Elastic constant C33 and refractive index in crystals that contain gallium, computed values

The table lists elastic constant C33 and refractive index for 13 crystals that contain gallium, all calculated at the PBEsol level with the unnamed plane-wave code.

```
crystal	structure	C33 (GPa)	long-wavelength refractive index
GaPO4	I-4	54.2	1.578
Sc2AlGaO6	P-6m2	294.0	2.074
Ga2O3	R-3c	345.2	2.107
Al4GaN5	R3m	428.1	2.204
Al2GaB3N6	P3m1	664.2	2.255
AlGaCu2O4	R-3m	538.7	2.426
ScGa5N6	R3	282.2	2.477
Mg2GaAgSe4	I-42m	62.5	2.555
MgGa2Se4	I-4	52.1	2.618
AlGaS3	R3c	170.9	2.988
ScGaN2	R-3m	451.2	2.996
Sc2GaIn2N5	R3m	380.3	3.059
Sc2GaN3	P-3m1	431.5	3.115
```

Of all entries, Al2GaB3N6 has the highest elastic constant C33 (664.2 GPa) and MgGa2Se4 the lowest (52.1 GPa). For these entries, refractive index and elastic constant C33 appear unrelated. Splitting the table, the 6 crystals that contain nitrogen give a mean elastic constant C33 of 439.6 GPa, and the remaining ones 216.8 GPa.